# Table of density of states near the Fermi level and Fermi velocity for crystals of three elements

Below are the density of states near the Fermi level and Fermi velocity of 16 crystals of three elements. The values come from revTPSS calculations done in VASP 6.6.1, not from measurement. We did not relax the structures with the same method: that step was done with PBEsol. No calculation was needed for the mean atomic mass, which is given by the formula.

| crystal | structure | DOS within 0.2 eV of the Fermi level (states/eV per atom) | mean Fermi velocity (×10⁵ m/s) | mean atomic mass (u) |
|---|---|---|---|---|
| Co2NiPt | Cmmm | 0.92 | 3.566 | 92.9 |
| WMoN2 | P-3m1 | 0.43 | 7.482 | 77.0 |
| Cu2AgSn | F-43m | 0.22 | 12.330 | 88.4 |
| LuInAg2 | Heusler | 0.33 | 7.718 | 126.4 |
| ZrTiN2 | P4/mmm | 0.40 | 7.608 | 41.8 |
| ZrCu2Pd | P4/mmm | 0.80 | 3.548 | 81.2 |
| Fe2GeP | P-6m2 | 0.87 | 2.279 | 53.8 |
| CoNiPd2 | P3m1 | 1.18 | 2.928 | 82.6 |
| CrMoN2 | P-3m1 | 0.64 | 4.572 | 44.0 |
| Zr2CO | R-3m | 0.29 | 6.929 | 52.6 |
| FeCoPd | Imm2 | 1.02 | 2.749 | 73.7 |
| Ni2PBr | P3m1 | 0.91 | 2.644 | 57.1 |
| LuIn2Ge | P4/mmm | 0.37 | 7.572 | 119.3 |
| TiNbMo2 | C2/m | 1.08 | 4.588 | 83.2 |
| NbMoN2 | P4/mmm | 0.61 | 5.361 | 54.2 |
| WMoSi | P3m1 | 0.78 | 3.331 | 102.6 |

In most cases, the crystal with the higher density of states near the Fermi level has the lower Fermi velocity. Compare TiNbMo2 and Fe2GeP: TiNbMo2 has a higher density of states near the Fermi level, 1.08 states/eV per atom against 0.87 states/eV per atom, and still its Fermi velocity of 4.588 ×10⁵ m/s is higher than the 2.279 ×10⁵ m/s of Fe2GeP.